# Calculated values of shear modulus and density for crystals that contain lead

Using the unnamed code, we computed the shear modulus and density of 10 crystals that contain lead at the PBEsol level. The results are listed in the table.

```
crystal                 shear modulus (GPa)  density (g/cm³)
Pb8Te4Se3S (I4/mmm)                   27.72              8.2
Pb6Te4SeS (Cmmm)                      27.05              8.2
Zn3PbTe4 (P6_3mc)                      3.75              6.0
Li2PbO2 (P2_12_12_1)                  21.30              6.3
PbSO4 (Pmn2_1)                        16.82              5.6
CaPb3Se2S2 (P4/mmm)                   30.88              7.0
Cd3PbS4 (Pm-3m)                       32.96              6.6
Ba2CaNb4PbO12 (I4/mmm)                71.50              6.8
LiPbAs (P4_2/mmc)                      8.25              5.9
Co2Sn3Pb (Fmm2)                       53.57             10.3
```

A higher shear modulus is, for most of the crystals, accompanied by a higher density. Comparing Cd3PbS4 and Pb6Te4SeS shows a deviation from this behaviour, since Cd3PbS4 combines a higher shear modulus (32.96 GPa against 27.05 GPa) with a density that is lower (6.6 g/cm³ against 8.2 g/cm³).